# Point defects in crystals that contain niobium and their maximum shift of a host atom, defect formation energy and outward shift of the neighbours

The table lists the maximum shift of a host atom, defect formation energy and outward shift of the neighbours of 10 point defects in crystals that contain niobium, calculated with PET-OMat-S in UPET.

```
crystal      crystal structure                                             defect  max. shift of a host atom (Å)  defect formation energy (eV)  mean outward shift of neighbours (Å)
Lu2TaNbO8                   P2         Lu vacancy (site 2 of 2), cell of 23 atoms                           0.34                         14.26                                  0.18
Hf5Nb3N8                  P2/m  Nb-on-Hf antisite (site 2 of 3), cell of 32 atoms                           0.15                          1.53                                  0.04
NbW2Se3S3                    –   W vacancy (site 2 of 2), sheet, cell of 26 atoms                           0.08                          5.40                                  0.03
Ta5NbN6                     Pm  Nb-on-Ta antisite (site 4 of 5), cell of 24 atoms                           0.02                          0.27                                  0.02
NbMo3CN3                  P3m1          N vacancy (site 1 of 3), cell of 31 atoms                           0.07                          1.49                                  0.02
TaNbAg2O6                  R-3                Nb-on-Ta antisite, cell of 40 atoms                           0.02                          1.18                                  0.01
TiNbAl12W2                Pmmm   W-on-Al antisite (site 1 of 6), cell of 32 atoms                           0.08                          1.23                                  0.00
TaNb2Al12Mo               Pmmm                Mo-on-Nb antisite, cell of 32 atoms                           0.03                          0.52                                 -0.01
TaNbN2                   P-3m1         N vacancy (next to 6 Nb), cell of 31 atoms                           0.03                          1.95                                 -0.02
NbWSi4                    Cmmm                       Nb vacancy, cell of 35 atoms                           0.07                          4.04                                 -0.04
```

Defect formation energy and maximum shift of a host atom are positively correlated in this set: crystals whose defect formation energy is higher mostly have a larger maximum shift of a host atom. One exception concerns the N vacancy in TaNbN2 and the W-on-Al antisite in TiNbAl12W2. The defect formation energy is higher for the N vacancy in TaNbN2 (1.95 eV) than for the W-on-Al antisite in TiNbAl12W2 (1.23 eV), whereas the maximum shift of a host atom is smaller for the N vacancy in TaNbN2 (0.03 Å) than for the W-on-Al antisite in TiNbAl12W2 (0.08 Å).

Here the defects are neutral, and the energies are for atoms exchanged with the pure elements.